Listed are 13 point defects in crystals that contain sulfur with their distance to the site's neighbours and change in volume per atom, each calculated with PBEsol in VASP 6.6.1.

```
crystal      crystal structure                      defect  mean distance to neighbours (Å)  change in volume (%)
Cd3Hg3Se4S2               P3m1   P-doped, cell of 36 atoms                             2.47                 −0.95
KCu4S3                  P4/mmm   I-doped, cell of 32 atoms                             2.83                  3.71
Tl2Ni3S2                  R-3m                    12.5% Cl                             2.22                  0.72
GeS                        R3m                    6.25% Sb                             2.76                  1.62
MgCd2S3                   P3m1  Cl-doped, cell of 24 atoms                             2.71                  2.74
Sc2FeSO3                 P-6m2  Se-doped, cell of 28 atoms                             2.68                  1.03
LuSF                      R-3m                    12.5% Zr                             2.60                 −1.81
Zn5Te4S                    R3m  Sb-doped, cell of 40 atoms                             2.85                  1.84
SnS2                     I-42d  Bi-doped, cell of 30 atoms                             2.60                  1.12
Cd3SeS2                     Cm                    16.7% Bi                             2.80                  1.22
AlPS4                      I-4                      20% Ge                             2.22                  0.27
Y4MgZnS8                 F-43m                     6.25% P                             2.34                  0.37
AlAgS2                   I-42d  Pb-doped, cell of 32 atoms                             2.65                  3.25
```

The distance to the site's neighbours and the change in volume per atom tend to increase together across the table. The tendency does not hold for LuSF with 12.5% Zr and Tl2Ni3S2 with 12.5% Cl: the distance to the site's neighbours of LuSF with 12.5% Zr is larger (2.60 Å against 2.22 Å), but its change in volume per atom, −1.81 %, is smaller than that of Tl2Ni3S2 with 12.5% Cl, 0.72 %.